Crystals that contain tellurium and their density and density of states near the Fermi level

For 10 crystals that contain tellurium, the density and density of states near the Fermi level given below were obtained from PBE+D3(BJ) calculations carried out in GPAW.

```
crystal     structure  density (g/cm³)  DOS within 0.2 eV of the Fermi level (states/eV per atom)
Al4Te3Se3        P2/m              5.0                                                      0.181
Hf3Te3Se2S         Cm              7.9                                                      0.198
Ta2NbTe6           Cm              9.0                                                      0.381
ZrHfVTe6         P3m1              7.5                                                      0.487
PtTeS          P6_3mc              9.6                                                      0.502
Sn2TeSe3         P3m1              6.3                                                      0.513
VTeSe            P3m1              6.7                                                      0.591
LaSbTe4         P-6m2              6.3                                                      0.626
SnTeS          P6_3mc              6.0                                                      0.668
NbReTe2Se2       P3m1              8.6                                                      0.782
```

No crystal in the table exceeds the density of PtTeS (9.6 g/cm³), and none falls below that of Al4Te3Se3 (5.0 g/cm³). Neither a rising nor a falling trend of the density with the density of states near the Fermi level can be identified in these data.